Crystals that contain molybdenum: calculated Poisson's ratio, shear modulus and elastic constant C11

Gathered in the table are 11 crystals that contain molybdenum, together with their Poisson's ratio, shear modulus and elastic constant C11 as calculated with MACE using MACE-MPA-0.

| crystal | structure | Poisson's ratio | shear modulus (GPa) | C11 (GPa) |
|---|---|---|---|---|
| TiTaMoC3 | P3m1 | 0.2507 | 191.84 | 553 |
| TaWMo2C4 | P3m1 | 0.3282 | 151.37 | 610 |
| TaMoN2 | P-6m2 | 0.3286 | 147.13 | 580 |
| HfTiMoN3 | I4mm | 0.3228 | 109.74 | 470 |
| Ti2RuMo | P4/mmm | 0.3497 | 56.68 | 311 |
| TaRhWMo | F-43m | 0.4113 | 54.93 | 328 |
| Na2ZrMoO6 | R3 | 0.2690 | 54.57 | 190 |
| Ga2Fe3Mo3 | R-3m | 0.3724 | 53.01 | 284 |
| CaMoSnO6 | P312 | 0.3030 | 42.97 | 219 |
| TaIrWMo | F-43m | 0.4297 | 40.84 | 291 |
| NiMo2 | I4/mcm | 0.4321 | 35.43 | 312 |

At one end of the range of shear moduli stands TiTaMoC3 with 191.84 GPa, at the other NiMo2 with 35.43 GPa. The data suggest that the elastic constant C11 is generally higher in crystals whose shear modulus is higher. One pair that goes against it is Na2ZrMoO6 and NiMo2. Although Na2ZrMoO6 has the higher shear modulus, 54.57 GPa compared with 35.43 GPa, its elastic constant C11 of 190 GPa is lower than the 312 GPa of NiMo2. Averaged over the 5 crystals that contain tantalum, the shear modulus is 117.22 GPa, while the other crystals average 58.73 GPa.